**Films that contain cobalt: density of states near the Fermi level and work function**

The table below lists density of states near the Fermi level and work function for 18 films that contain cobalt, calculated with PBE in CP2K. Before the calculations, each structure was relaxed with PBEsol.

| crystal | crystal structure | film | DOS within 0.2 eV of the Fermi level (states/eV per atom) | work function (eV) |
|---|---|---|---|---|
| Co2NiSi6(100) | I4/mmm | 5.6 Å | 0.480 | 4.936 |
| CoNiB2(010) | Amm2 | 7.2 Å | 0.590 | 4.918 |
| Al2CoPt(010) | Pmc2_1 | 20.6 Å | 0.692 | 4.874 |
| CoNiMoSi3(11-20) | R3m | 3.8 Å | 0.977 | 4.799 |
| AlCo2Ir(010) | Immm | 4.1 Å | 0.916 | 4.769 |
| FeCo(010) | – | 8 Å, Fe at the surface | 0.854 | 4.766 |
| CoTe2(010) | Pnnm | 12.4 Å | 0.461 | 4.681 |
| CoSbS(100) | Pmn2_1 | 8.9 Å | 0.692 | 4.675 |
| CoPtO2(11-20) | R-3m | 8.4 Å | 0.525 | 4.569 |
| Al2CoNi(001) | P2_1 | 13.7 Å | 0.691 | 4.504 |
| Nb2CoCuSn2(11-20) | P3m1 | 8.7 Å | 0.788 | 4.491 |
| Hf3Co2Ge3(001) | Cmcm | 6.6 Å | 0.956 | 4.463 |
| CoSn(10-10) | P6/mmm | 10.5 Å | 0.867 | 4.264 |
| CoWB(001) | Pnma | 13.1 Å | 0.565 | 4.150 |
| YCo2Ge2(100) | I4/mmm | 5.9 Å | 0.893 | 3.976 |
| Ti3Co2NiSi3(110) | Amm2 | 3.5 Å | 0.735 | 3.855 |
| CoMo2S4(100) | C2/m | 16.6 Å | 0.558 | 3.792 |
| ZrCoH3(100) | Cmcm | 5.3 Å | 0.406 | 3.462 |

Knowing work function gives no clear indication of density of states near the Fermi level for these crystals. At the top of the density of states near the Fermi level range is CoNiMoSi3(11-20) with 0.977 states/eV per atom. At the bottom is ZrCoH3(100) with 0.406 states/eV per atom. With almost equal work function (4.681 eV, 4.675 eV), CoTe2(010) and CoSbS(100) still differ in density of states near the Fermi level, at 0.461 states/eV per atom and 0.692 states/eV per atom.